Calculated mean nearest-neighbour distance, density and density of states near the Fermi level of crystals that contain niobium

Listed below are the mean nearest-neighbour distance, density and density of states near the Fermi level of 6 crystals that contain niobium, as calculated with HSE12 in the unnamed plane-wave code. The mean atomic mass is not a result of the calculations. It follows directly from the chemical formula.

| crystal | structure | mean atomic mass (u) | mean nearest-neighbour distance (Å) | density (g/cm³) | DOS within 0.2 eV of the Fermi level (states/eV per atom) |
|---|---|---|---|---|---|
| TiNbAl4 | Amm2 | 41.45 | 2.698 | 4.4 | 0.29 |
| NbN | WC type | 53.46 | 2.214 | 8.4 | 0.02 |
| NbS | NiAs type | 62.48 | 2.503 | 6.8 | 0.47 |
| NbAs | WC type | 83.91 | 2.608 | 8.1 | 0.13 |
| Nb3Sn | Pm-3n | 99.36 | 2.717 | 9.0 | 1.08 |
| NbRh3 | Cu3Au type | 100.41 | 2.714 | 11.8 | 0.31 |

Of all entries, NbRh3 has the highest density (11.8 g/cm³) and TiNbAl4 the lowest (4.4 g/cm³). Sorting by density brings out a trend: the mean atomic mass is mostly higher where the density is higher, even if not in every case. One exception is NbN: its density is higher than that of NbS (8.4 g/cm³ against 6.8 g/cm³), yet its mean atomic mass is lower, at 53.46 u against 62.48 u. Although the atoms of NbS are heavier than those of NbN, NbS has the lower density. Its volume per atom of 15.2 Å³, compared with 10.6 Å³, explains this fully.